**Computed basal-plane product of resistivity and mean free path, formation energy and density across crystals of space group P4/nmm**

Using r2SCAN in the unnamed plane-wave code, the basal-plane product of resistivity and mean free path, formation energy and density were calculated for 15 crystals of space group P4/nmm, and the results are tabulated below.

```
crystal  basal-plane product of resistivity and mean free path (×10⁻¹⁶ Ω m²)  formation energy (eV/atom)  density (g/cm³)
TaNb                                                                   4.573                     -0.0022            12.61
RuWN                                                                   5.795                     -0.0690            14.39
RuMoN                                                                  5.995                     -0.0956            10.22
V2Pd                                                                   6.955                     -0.2008             8.35
NbAlC                                                                  7.768                     -0.3144             5.59
TaVSi                                                                 10.739                     -0.2132             9.31
TiAu                                                                  11.295                     -0.4810            12.08
WSiAs                                                                 11.339                     -0.0505            10.29
MoSiAs                                                                11.795                     -0.2550             7.17
NaZnGe                                                                12.696                     -0.1299             4.43
HfTaSi                                                                13.558                     -0.6962            12.12
ScTiSi                                                                16.097                     -0.7475             3.69
YTiGe                                                                 17.621                     -0.7959             5.52
CaGaN                                                                 18.567                     -0.8594             4.32
YTiSn                                                                 19.129                     -0.6192             5.87
```

On the whole, the formation energy falls as the basal-plane product of resistivity and mean free path rises. WSiAs and V2Pd run against this: WSiAs has the larger basal-plane product of resistivity and mean free path (11.339 ×10⁻¹⁶ Ω m² against 6.955 ×10⁻¹⁶ Ω m²), yet its formation energy is higher, -0.0505 eV/atom against -0.2008 eV/atom.